Overview of mean nearest-neighbour distance, density and formation energy for crystals that contain mercury

Below are 10 crystals that contain mercury with their mean nearest-neighbour distance, density and formation energy. All values were calculated with PBE in VASP 6.6.1.

| crystal | structure | mean nearest-neighbour distance (Å) | density (g/cm³) | formation energy (eV/atom) |
|---|---|---|---|---|
| K3Zn2HgSb3 | R32 | 3.03 | 4.396 | -0.38 |
| Hg2BiBr | P3m1 | 2.92 | 8.247 | -0.11 |
| Hg2TeSe | P-4m2 | 2.77 | 7.471 | -0.17 |
| Hg3P2 | Pn-3m | 2.76 | 8.529 | 0.46 |
| MgCdHg2Te3S | Aem2 | 2.70 | 5.945 | -0.42 |
| Mg2TlHgPt2Si2 | P3m1 | 2.67 | 8.967 | -0.34 |
| Cd3HgSe2S2 | Pmm2 | 2.61 | 5.605 | -0.50 |
| Zn2Hg3PbS6 | P3m1 | 2.50 | 6.072 | -0.34 |
| MgHg4O5 | R3m | 2.16 | 8.828 | -0.63 |
| MgHgO2 | P3m1 | 2.05 | 7.112 | -1.36 |

If you compare two crystals, the one with the larger mean nearest-neighbour distance usually has the higher formation energy as well. The trend breaks down for K3Zn2HgSb3 and Hg3P2. Although K3Zn2HgSb3 has the larger mean nearest-neighbour distance of the two (3.03 Å and 2.76 Å), its formation energy is lower than that of Hg3P2 (-0.38 eV/atom and 0.46 eV/atom). The 4 crystals that contain magnesium have a mean formation energy of -0.69 eV/atom, compared with -0.17 eV/atom for the rest. Hg3P2 has the highest formation energy in the table, at 0.46 eV/atom, and MgHgO2 the lowest, at -1.36 eV/atom.

Bear in mind that these calculations say nothing about whether every one of these crystals can be made. Some are known only as predictions.